Minimum direct gap and electron affinity in films with (111) faces

The following table gives minimum direct gap and electron affinity for 13 films with (111) faces. Each value is a calculated one. The method is PBE, and the program is Quantum ESPRESSO. These calculations start from structures relaxed beforehand with PBEsol.

\begin{tabular}{lrrrr}
\hline
crystal & crystal structure & film & minimum direct gap (eV) & electron affinity (eV) \\
\hline
Cs2SnI6(111) & Fm-3m & 20.0 Å & 0.1 & 5.4 \\
Ge(111) & diamond & 16.4 Å, H-capped & 0.3 & 4.1 \\
Cu2O(111) & Pn-3m & 9.8 Å & 0.6 & 4.2 \\
Mg4Be2Ge3(111) & – & 11 Å, Be at the surface & 0.6 & 4.5 \\
Mg2Ge(111) & – & 11 Å, Mg at the surface & 0.8 & 2.8 \\
Si3F(111) & – & 9 Å, H-capped, F at the surface & 1.3 & 5.7 \\
Si3Br(111) & – & 9 Å, H-capped, Br at the surface & 1.5 & 4.4 \\
Si3Cl(111) & – & 9 Å, H-capped, Cl at the surface & 1.5 & 4.8 \\
Si(111) & diamond & 12.6 Å, H-capped & 1.7 & 3.8 \\
Si3H(111) & – & 9 Å, H-capped, H at the surface & 1.8 & 3.7 \\
Na2Te(111) & antifluorite & 8.4 Å & 2.2 & 1.9 \\
Ca2OsH6(111) & Fm-3m & 12.4 Å & 2.7 & 1.2 \\
SrF2(111) & fluorite & 16.6 Å & 6.6 & 1.3 \\
\hline
\end{tabular}

The minimum direct gap and the electron affinity tend to move in opposite directions. A larger minimum direct gap usually goes with a smaller electron affinity. An exception is Si3F(111). Its minimum direct gap of 1.3 eV is larger than the 0.3 eV of Ge(111). Its electron affinity of 5.7 eV is larger than the 4.1 eV of Ge(111). The minimum direct gap is largest for SrF2(111), at 6.6 eV. It is smallest for Cs2SnI6(111), at 0.1 eV.